Calculated gap between filled and empty levels and maximum atomic spin moment for point defects in crystals that contain lithium

Each row of the table is one of 14 point defects in crystals that contain lithium. The columns hold gap between filled and empty levels and maximum atomic spin moment. These were obtained from calculations with r2SCAN in the unnamed code.

```
crystal          crystal structure                                      defect  gap between filled and empty levels (eV)  max. spin moment of an atom (μB)
LiTaO3                         R3c                  Pb-doped, cell of 40 atoms                                     0.000                              0.15
LiGe2N3                     Cmc2_1                  Al-doped, cell of 36 atoms                                     0.788                              0.54
NaLiNb2O6                       R3                Li vacancy, cell of 39 atoms                                     0.000                              0.09
Li4Nb3Mn3Te2O16                 Cm  Li vacancy (site 2 of 4), cell of 27 atoms                                     0.621                              4.13
LiCr3O8                       Pnnm                  Mg-doped, cell of 48 atoms                                     0.000                              2.33
Na2LiRh3O6                    C2/m                Na vacancy, cell of 35 atoms                                     0.000                              0.08
LiCl                     rock salt                  Zn-doped, cell of 54 atoms                                     0.811                              0.41
LiNO3                         R-3c            N interstitial, cell of 31 atoms                                     1.171                              0.19
LiO                       P6_3/mmc                  Co-doped, cell of 72 atoms                                     0.792                              1.92
Li2MnO3                       C2/m                   P-doped, cell of 36 atoms                                     0.852                              2.52
LiNbO3                         R3c                  Ta-doped, cell of 70 atoms                                     0.000                              0.26
Li4Co3OF8                       Cm                  Fe-doped, cell of 48 atoms                                     0.460                              3.53
KNaLi6Pb2O8                     P1  Pb vacancy (site 1 of 2), cell of 35 atoms                                     0.841                              0.76
Li2MnN2                      P-3m1                 N vacancy, cell of 44 atoms                                     0.000                              2.94
```

For the Li vacancy in Li4Nb3Mn3Te2O16, the maximum atomic spin moment is 4.13 μB. No other crystal in the table reaches this value. At the other end, the Na vacancy in Na2LiRh3O6 has the smallest maximum atomic spin moment, 0.08 μB. The maximum atomic spin moment does not follow the gap between filled and empty levels in any clear way here. Compare P-doped Li2MnO3 with the Pb vacancy in KNaLi6Pb2O8. Their gap between filled and empty levels values, 0.852 eV and 0.841 eV, are nearly the same. Their maximum atomic spin moment values, 2.52 μB and 0.76 μB, are clearly different.